## Computed density, mean nearest-neighbour distance and formation energy of selected crystals that contain oxygen

The calculations used SevenNet-0 as implemented in SevenNet. They were carried out for 10 crystals that contain oxygen. The table gives the resulting density, mean nearest-neighbour distance and formation energy. Mean atomic masses come from the formulas alone. No calculation was needed for them.

| crystal | structure | density (g/cm³) | mean atomic mass (u) | mean nearest-neighbour distance (Å) | formation energy (eV/atom) |
|---|---|---|---|---|---|
| HfSiO4 | P-3m1 | 3.3 | 45 | 1.7492 | −2.942 |
| Ba3Ti2SnO9 | Pmm2 | 6.1 | 51 | 2.1341 | −2.835 |
| MgZrO3 | P4mm | 3.7 | 33 | 2.0331 | −2.749 |
| NaTaO3 | R3c | 6.8 | 50 | 2.0587 | −2.685 |
| ScBiO3 | R3c | 7.1 | 60 | 2.1206 | −2.422 |
| LaCuO2 | R-3m | 5.3 | 59 | 1.9744 | −2.372 |
| Sn2OF5 | C2/m | 4.8 | 44 | 2.0381 | −2.264 |
| ScGa2InO6 | Cm | 5.2 | 40 | 1.9149 | −2.250 |
| Ca2In2O5 | Ima2 | 4.9 | 43 | 2.1469 | −2.170 |
| Cu2SeSO8 | Amm2 | 4.2 | 31 | 1.6446 | −0.814 |

The highest density in the table belongs to ScBiO3, with 7.1 g/cm³. The lowest belongs to HfSiO4, with 3.3 g/cm³. Where the density is higher, the mean atomic mass is mostly higher too. Compare ScGa2InO6 with HfSiO4. ScGa2InO6 has the higher density of the two, 5.2 g/cm³ against 3.3 g/cm³. Its mean atomic mass is still lower, 40 u against 45 u. This pair is an exception. Comparison: HfSiO4 against ScGa2InO6. The mean atomic mass is larger for HfSiO4. Its volume per atom is also larger, 22.61 Å³ against 12.51 Å³. Density equals mean atomic mass divided by volume per atom. The volume difference is the reason HfSiO4 is less dense. NaTaO3 and LaCuO2 likewise contradict the tendency. Of the two, NaTaO3 has the higher density (6.8 g/cm³ versus 5.3 g/cm³). The mean atomic mass of NaTaO3 (50 u) is still lower than that of LaCuO2 (59 u). LaCuO2 is less dense than NaTaO3, although its atoms are heavier. The reason is the space per atom. Each atom of LaCuO2 occupies 18.30 Å³. In NaTaO3 the value is 12.24 Å³. The density is almost equal for LaCuO2 and ScGa2InO6, at 5.3 g/cm³ and 5.2 g/cm³. The mean atomic mass is not. It is 59 u for LaCuO2 and 40 u for ScGa2InO6.